I calculated the maximum shift of a host atom, defect formation energy and outward shift of the neighbours for 10 point defects in crystals that contain tungsten with PET-OMAD-S, using UPET, and list the results below.

\begin{tabular}{lrrrrr}
\hline
crystal & crystal structure & defect & max. shift of a host atom (Å) & defect formation energy (eV) & mean outward shift of neighbours (Å) \\
\hline
Nb2WCN2 & P3m1 & Nb vacancy (next to 3 C and 3 N), cell of 23 atoms & 0.10 & 3.88 & 0.07 \\
TaWCN & Pmm2 & N vacancy, cell of 31 atoms & 0.03 & 3.83 & 0.00 \\
W & bcc & W vacancy, cell of 31 atoms & 0.03 & 3.48 & -0.03 \\
TiWSi4 & F222 & Ti vacancy, cell of 35 atoms & 0.12 & 3.27 & -0.04 \\
WMoB4 & P-3m1 & Mo vacancy, cell of 47 atoms & 0.08 & 3.04 & -0.04 \\
WSiC2 & P3m1 & Si-on-C antisite (next to 4 Si), cell of 32 atoms & 0.64 & 2.82 & 0.33 \\
Zr3WMo2N6 & R3 & Mo-on-Zr antisite (site 2 of 3), cell of 36 atoms & 0.09 & 2.09 & -0.03 \\
Ti3WSi4 & Pmm2 & W vacancy, cell of 31 atoms & 0.14 & 1.68 & -0.05 \\
W2Mo & CdI2 type & W-on-Mo antisite, cell of 27 atoms & 0.00 & 0.00 & 0.00 \\
WMoN2 & P-6m2 & Mo-on-W antisite, +1\% biaxial strain in the (0001) plane, cell of 36 atoms & 0.03 & -0.45 & 0.03 \\
\hline
\end{tabular}

The Nb vacancy in Nb2WCN2 has the highest defect formation energy in the table, at 3.88 eV, and the Mo-on-W antisite in WMoN2 the lowest, at −0.45 eV. In this set, knowing the maximum shift of a host atom of a crystal tells little about its defect formation energy.